The following table collects the calculated Debye temperature, Young's modulus and longitudinal speed of sound of 10 crystals of space group P-4m2. The calculations were carried out in tblite at the GFN1-xTB level.

```
crystal   elastic Debye temperature (K)  Young's modulus (GPa)  longitudinal speed of sound (km/s)
In3AsP2                          222.00                  52.93                               4.238
GaInAsP                          265.14                  69.46                               4.541
Ga3AlAs4                         270.52                  66.27                               4.231
Si5Sn3                           298.83                  74.37                               5.215
Si2GeC                           560.23                 167.98                               7.707
NbSi3C4                          662.48                 210.27                               8.436
AlB3P4                           753.80                 202.83                               9.382
GeSiC2                           768.25                 303.23                               8.910
GeC3                             995.86                 490.56                              10.341
B2PN                            1239.74                 450.64                              12.532
```

Of all crystals listed, GeC3 has the highest Young's modulus (490.56 GPa) and In3AsP2 the lowest (52.93 GPa). A higher Young's modulus goes, as a rule, with a higher Debye temperature. A counterexample is provided by GaInAsP and Ga3AlAs4. The Young's modulus is 69.46 GPa for GaInAsP and 66.27 GPa for Ga3AlAs4, so that of GaInAsP is higher. The Debye temperature is 265.14 K for GaInAsP and 270.52 K for Ga3AlAs4, so that of GaInAsP is lower. The 3 crystals that contain arsenic have a mean Young's modulus of 62.89 GPa. For the remaining crystals the mean is 271.41 GPa.